## Films that contain iron: work function and net spin moment per atom

For each of 10 films that contain iron, work function and net spin moment per atom are given. These were obtained with AM05, run in SIESTA. Relaxation of the structures was done earlier, with PBEsol, a different method.

```
crystal	crystal structure	film	work function (eV)	net moment per atom (μB)
Ta2FeO6(100)	P4_2/mnm	9.6 Å	4.955	0.44
FeCo3(001)	C2/c	8.1 Å	4.892	1.83
FePt(110)	P4/mmm	9.5 Å	4.724	1.70
Fe2Co(010)	Fmmm	7.9 Å	4.632	2.32
VAlFeCo(110)	F-43m	4.0 Å	4.419	0.00
MnFeTe2(10-10)	P-3m1	3.5 Å	4.393	1.54
Fe3CoNiPd(010)	Amm2	5.5 Å	4.350	1.90
Fe3Ni2(100)	C2/m	11.3 Å	4.282	1.80
FeNi(110)	P4/mmm	3.5 Å	4.253	1.79
KFe2As2(101)	I4/mmm	3.6 Å	3.997	0.87
```

The work function and the net spin moment per atom vary independently of each other in this set, as far as can be seen. A close match in work function is found for VAlFeCo(110) and MnFeTe2(10-10), at 4.419 eV and 4.393 eV. In net spin moment per atom they are clearly apart, at 0.00 μB and 1.54 μB.

The largest work function is found for Ta2FeO6(100) (4.955 eV), the smallest for KFe2As2(101) (3.997 eV). A mean work function of 4.295 eV is found for the 3 crystals that contain nickel, against 4.573 eV for the rest.